## Crystals of three elements: mean nearest-neighbour distance and density

Below are the mean nearest-neighbour distance and density of 16 crystals of three elements. They come from PET-OMat-S calculations in UPET. Mean atomic masses are taken from the formula alone.

| crystal | mean atomic mass (u) | mean nearest-neighbour distance (Å) | density (g/cm³) |
|---|---|---|---|
| InCuPd (P3m1) | 95 | 2.669 | 9.70 |
| CoBiO3 (P4mm) | 63 | 1.998 | 9.01 |
| TiAlMo6 (Pm-3) | 81 | 2.562 | 8.62 |
| Zr3Cu4Pd (Im-3m) | 79 | 2.772 | 8.03 |
| Hg2BiCl (R3m) | 161 | 2.876 | 6.91 |
| NbMoSi4 (Cmmm) | 50 | 2.655 | 5.88 |
| IrMoO6 (P4/mmm) | 48 | 1.891 | 5.82 |
| NbAl2Ni (I-4m2) | 51 | 2.701 | 5.76 |
| ZnCdTe2 (R3m) | 108 | 2.728 | 5.46 |
| MgCdGe (half-Heusler) | 70 | 2.809 | 5.09 |
| MgZn3O4 (P3m1) | 36 | 2.000 | 4.78 |
| TiVSi2 (Pmm2) | 39 | 2.579 | 4.57 |
| BaMg2Ge2 (I4/mmm) | 66 | 2.880 | 4.37 |
| Ba2PBr (R-3m) | 96 | 3.293 | 4.17 |
| LiYO2 (P2_1/c) | 32 | 1.999 | 4.03 |
| AlBN2 (Pmc2_1) | 16 | 1.664 | 3.34 |

For mean nearest-neighbour distance, Ba2PBr stands at the top with 3.293 Å. AlBN2 stands at the bottom with 1.664 Å. Mean atomic mass and mean nearest-neighbour distance mostly rise together. A higher mean atomic mass usually comes with a larger mean nearest-neighbour distance. Compare InCuPd with BaMg2Ge2. The mean atomic mass of InCuPd is higher, at 95 u against 66 u. But its mean nearest-neighbour distance is smaller, at 2.669 Å against 2.880 Å.